Calculated outward shift of the neighbours, maximum shift of a host atom and defect formation energy for point defects in crystals that contain oxygen

The table lists the outward shift of the neighbours, maximum shift of a host atom and defect formation energy of 10 point defects in crystals that contain oxygen, calculated with PBE in Quantum ESPRESSO 7.5.

| crystal | crystal structure | defect | mean outward shift of neighbours (Å) | max. shift of a host atom (Å) | defect formation energy (eV) |
|---|---|---|---|---|---|
| Zn2CdO3 | P3m1 | O vacancy (site 4 of 6), cell of 35 atoms | −0.132 | 0.479 | 3.182 |
| MgZn2O3 | Cmc2_1 | O vacancy (site 3 of 3), cell of 23 atoms | −0.104 | 0.286 | 4.645 |
| Zr10Al6O | P-31m | Al vacancy, cell of 33 atoms | −0.051 | 0.274 | 2.161 |
| Ba3ZrSnO7 | I4mm | O vacancy (next to 1 Sn and 1 Zr), cell of 23 atoms | −0.028 | 0.184 | 4.349 |
| CdO | rock salt | O vacancy, cell of 31 atoms | −0.003 | 0.020 | 2.522 |
| Na5Ag3O4 | I4/mmm | Na vacancy (10-fold site), cell of 23 atoms | 0.050 | 0.111 | 1.870 |
| SrTiO3 | cubic perovskite | O vacancy, cell of 39 atoms | 0.071 | 0.094 | 5.171 |
| LaAlO3 | I4/mcm | La vacancy, cell of 39 atoms | 0.090 | 0.303 | 11.877 |
| KTaO3 | cubic perovskite | O vacancy, cell of 34 atoms | 0.141 | 0.141 | 5.843 |
| LiAlAs2O7 | C2 | O vacancy (next to 1 Al, 1 As and 1 Li), cell of 32 atoms | 0.151 | 0.710 | 2.131 |

Across these crystals, the outward shift of the neighbours gives no clear guide to the defect formation energy. The O vacancy in LiAlAs2O7 has the largest outward shift of the neighbours in the table (0.151 Å). The smallest belongs to the O vacancy in Zn2CdO3 (−0.132 Å). The defects are neutral, and their energies are for atoms exchanged with the pure elements.